### Calculated change in volume per atom and distance to the site's neighbours of sulfur-doped crystals

Below are 15 sulfur-doped crystals with their change in volume per atom and distance to the site's neighbours, each calculated in tblite using GFN1-xTB.

```
crystal      crystal structure                     defect  change in volume (%)  mean distance to neighbours (Å)
In2AsP                    P3m1  S-doped, cell of 36 atoms                 0.249                             2.60
In4As3P                    R3m  S-doped, cell of 32 atoms                 0.396                             2.61
Al3In2As3P2                R3m  S-doped, cell of 30 atoms                 0.483                             2.40
InP                zinc blende  S-doped, cell of 32 atoms                 0.486                             2.61
Ga3InP4                    R3m  S-doped, cell of 32 atoms                 1.089                             2.51
Al3Ga3AsP5                Pmm2  S-doped, cell of 24 atoms                 1.405                             2.46
Al6AsP5                     Cm  S-doped, cell of 36 atoms                 1.482                             2.43
GaAlP2                   P-4m2  S-doped, cell of 32 atoms                 1.538                             2.48
Al2GaAs3                  P3m1  S-doped, cell of 24 atoms                 1.556                             2.49
Al5AsP4                  I-4m2  S-doped, cell of 30 atoms                 1.711                             2.44
TiC                  rock salt  S-doped, cell of 54 atoms                 1.820                             2.31
Al5GaP6                   C222  S-doped, cell of 24 atoms                 1.915                             2.44
Ti8C5                     R-3m  S-doped, cell of 26 atoms                 3.248                             2.32
TiN                  rock salt  S-doped, cell of 32 atoms                 4.231                             2.32
Ti3CN2                   P-3m1  S-doped, cell of 24 atoms                 5.374                             2.31
```

As a rule, where the distance to the site's neighbours is larger, the change in volume per atom is smaller. Not every pair follows the rule. The distance to the site's neighbours of S-doped Al2GaAs3 is larger than that of S-doped Al3In2As3P2, 2.49 Å against 2.40 Å, yet its change in volume per atom, 1.556 %, is larger than that of S-doped Al3In2As3P2, 0.483 %. Averaged over the 4 crystals that contain titanium, the distance to the site's neighbours is 2.31 Å. The others average 2.50 Å. With almost equal distances to the site's neighbours (2.32 Å and 2.31 Å), S-doped Ti8C5 and S-doped Ti3CN2 still differ clearly in change in volume per atom: 3.248 % against 5.374 %.